We calculated the density, mean nearest-neighbour distance and maximum zone-centre phonon frequency without LO shift of 12 crystals that contain lithium with PET-OMat-S, using UPET 0.3.1, and the results are listed below.

```json
[
  {"crystal": "LiTa3 (Pm-3n)", "density (g/cm³)": 13.273, "mean nearest-neighbour distance (Å)": 2.66, "max. phonon at Γ, no LO shift (cm⁻¹)": 445.5},
  {"crystal": "Li3PdOs3O8 (R-3m)", "density (g/cm³)": 8.630, "mean nearest-neighbour distance (Å)": 2.11, "max. phonon at Γ, no LO shift (cm⁻¹)": 505.0},
  {"crystal": "Li2CdGe (Heusler)", "density (g/cm³)": 4.970, "mean nearest-neighbour distance (Å)": 2.78, "max. phonon at Γ, no LO shift (cm⁻¹)": 313.4},
  {"crystal": "Li2PdO2 (Immm)", "density (g/cm³)": 4.753, "mean nearest-neighbour distance (Å)": 1.97, "max. phonon at Γ, no LO shift (cm⁻¹)": 592.0},
  {"crystal": "LiGe2BiP4 (I-4)", "density (g/cm³)": 4.322, "mean nearest-neighbour distance (Å)": 2.43, "max. phonon at Γ, no LO shift (cm⁻¹)": 367.5},
  {"crystal": "Li2Y2MgSn (P-6m2)", "density (g/cm³)": 3.804, "mean nearest-neighbour distance (Å)": 2.96, "max. phonon at Γ, no LO shift (cm⁻¹)": 364.6},
  {"crystal": "LiAlSe2 (R3m)", "density (g/cm³)": 3.360, "mean nearest-neighbour distance (Å)": 2.38, "max. phonon at Γ, no LO shift (cm⁻¹)": 454.9},
  {"crystal": "Li2PtCl6 (Fm-3m)", "density (g/cm³)": 3.176, "mean nearest-neighbour distance (Å)": 2.56, "max. phonon at Γ, no LO shift (cm⁻¹)": 347.6},
  {"crystal": "Li2CuCl3 (P-3m1)", "density (g/cm³)": 3.007, "mean nearest-neighbour distance (Å)": 2.56, "max. phonon at Γ, no LO shift (cm⁻¹)": 379.7},
  {"crystal": "Li4CoF7 (F-43m)", "density (g/cm³)": 2.504, "mean nearest-neighbour distance (Å)": 1.85, "max. phonon at Γ, no LO shift (cm⁻¹)": 679.4},
  {"crystal": "Li2As2C (I4/mmm)", "density (g/cm³)": 2.142, "mean nearest-neighbour distance (Å)": 2.15, "max. phonon at Γ, no LO shift (cm⁻¹)": 1037.3},
  {"crystal": "LiH2ClO (Cmcm)", "density (g/cm³)": 1.779, "mean nearest-neighbour distance (Å)": 1.44, "max. phonon at Γ, no LO shift (cm⁻¹)": 3399.3}
]
```

If you compare pairs of crystals, the one with the higher maximum zone-centre phonon frequency without LO shift mostly has the smaller mean nearest-neighbour distance. An example that breaks the pattern: LiTa3 (maximum zone-centre phonon frequency without LO shift 445.5 cm⁻¹, mean nearest-neighbour distance 2.66 Å) and LiGe2BiP4 (maximum zone-centre phonon frequency without LO shift 367.5 cm⁻¹, mean nearest-neighbour distance 2.43 Å). Although the maximum zone-centre phonon frequency without LO shift of LiTa3 is higher, its mean nearest-neighbour distance is larger. Another exception is Li2As2C: it has a higher maximum zone-centre phonon frequency without LO shift than Li2PdO2 (1037.3 cm⁻¹ versus 592.0 cm⁻¹), but its mean nearest-neighbour distance is larger (2.15 Å versus 1.97 Å). The 3 crystals that contain oxygen have a mean maximum zone-centre phonon frequency without LO shift of 1498.8 cm⁻¹. For the others the mean is 487.8 cm⁻¹. The highest maximum zone-centre phonon frequency without LO shift in the table belongs to LiH2ClO (3399.3 cm⁻¹). The lowest maximum zone-centre phonon frequency without LO shift belongs to Li2CdGe (313.4 cm⁻¹).